For 17 crystals that contain tin we calculated the Fermi velocity, density and mean nearest-neighbour distance with PBEsol, using CP2K, and the results are collected in the following table.

| crystal | structure | mean Fermi velocity (×10⁵ m/s) | density (g/cm³) | mean nearest-neighbour distance (Å) |
|---|---|---|---|---|
| La3Sn | Cu3Au type | 3.481 | 7.0 | 3.55 |
| Na2HgSn | F-43m | 7.595 | 6.2 | 3.17 |
| Na2AgSn | F-43m | 7.542 | 5.0 | 3.08 |
| AuSn | P4/mmm | 12.017 | 12.0 | 3.05 |
| PdSn | CsCl type | 8.229 | 9.8 | 2.91 |
| SiSn | NiAs type | 9.743 | 5.3 | 2.86 |
| LiCdPtSn | F-43m | 10.282 | 10.1 | 2.85 |
| SnSe | P4_2/mmc | 5.302 | 5.2 | 2.84 |
| Li2AgSn | F-43m | 10.504 | 5.7 | 2.84 |
| AuPdSnBi | P3m1 | 9.002 | 11.3 | 2.79 |
| TiPd2Sn | Heusler | 3.444 | 9.5 | 2.79 |
| InPdSn2 | P-3m1 | 7.029 | 7.7 | 2.78 |
| Au2PdSn | P-6m2 | 7.070 | 12.4 | 2.71 |
| Ni2AuSn | Heusler | 6.626 | 12.3 | 2.66 |
| Si2Sn | P6/mmm | 10.807 | 4.8 | 2.66 |
| LiNiSn2 | P-3m1 | 7.398 | 6.3 | 2.64 |
| CuSn | NiAs type | 11.681 | 7.9 | 2.63 |

- AuSn has the highest Fermi velocity here, 12.017 ×10⁵ m/s, while TiPd2Sn has the lowest Fermi velocity, 3.444 ×10⁵ m/s.
- The Fermi velocity does not follow the density in any obvious direction for this set.
- Compare SiSn and SnSe. Their densities are close, at 5.3 g/cm³ and 5.2 g/cm³, while the Fermi velocity is 9.743 ×10⁵ m/s for SiSn and 5.302 ×10⁵ m/s for SnSe.